## Crystals that contain palladium: phonon-limited resistivity at 300 K and longitudinal speed of sound

All the values in the table below come from calculations, not measurements: PBEsol in the unnamed plane-wave code was used to work out the phonon-limited resistivity at 300 K and longitudinal speed of sound of 9 crystals that contain palladium.

```json
[
  {"crystal": "ZnPd (P4/mmm)", "resistivity from phonons at 300 K (μΩ cm)": 3.77, "longitudinal speed of sound (km/s)": 4.8},
  {"crystal": "PdRh2 (Immm)", "resistivity from phonons at 300 K (μΩ cm)": 9.71, "longitudinal speed of sound (km/s)": 5.9},
  {"crystal": "PdRuGe (half-Heusler)", "resistivity from phonons at 300 K (μΩ cm)": 10.82, "longitudinal speed of sound (km/s)": 5.2},
  {"crystal": "Ni2Pd2SiGe (P4mm)", "resistivity from phonons at 300 K (μΩ cm)": 10.96, "longitudinal speed of sound (km/s)": 5.6},
  {"crystal": "InPd (CsCl type)", "resistivity from phonons at 300 K (μΩ cm)": 12.46, "longitudinal speed of sound (km/s)": 4.1},
  {"crystal": "PdTe2 (CdI2 type)", "resistivity from phonons at 300 K (μΩ cm)": 17.86, "longitudinal speed of sound (km/s)": 3.6},
  {"crystal": "SrPd5 (P6/mmm)", "resistivity from phonons at 300 K (μΩ cm)": 18.76, "longitudinal speed of sound (km/s)": 4.7},
  {"crystal": "CuAuPdSn2 (P3m1)", "resistivity from phonons at 300 K (μΩ cm)": 23.33, "longitudinal speed of sound (km/s)": 3.5},
  {"crystal": "SrCuPdGe2 (I-4m2)", "resistivity from phonons at 300 K (μΩ cm)": 23.98, "longitudinal speed of sound (km/s)": 4.3}
]
```

The phonon-limited resistivity at 300 K and the longitudinal speed of sound tend to move in opposite directions in this table, although not without exception. Not every pair follows this. The longitudinal speed of sound of Ni2Pd2SiGe (5.6 km/s) is higher than that of ZnPd (4.8 km/s), even though Ni2Pd2SiGe has a higher phonon-limited resistivity at 300 K, 10.96 μΩ cm against 3.77 μΩ cm.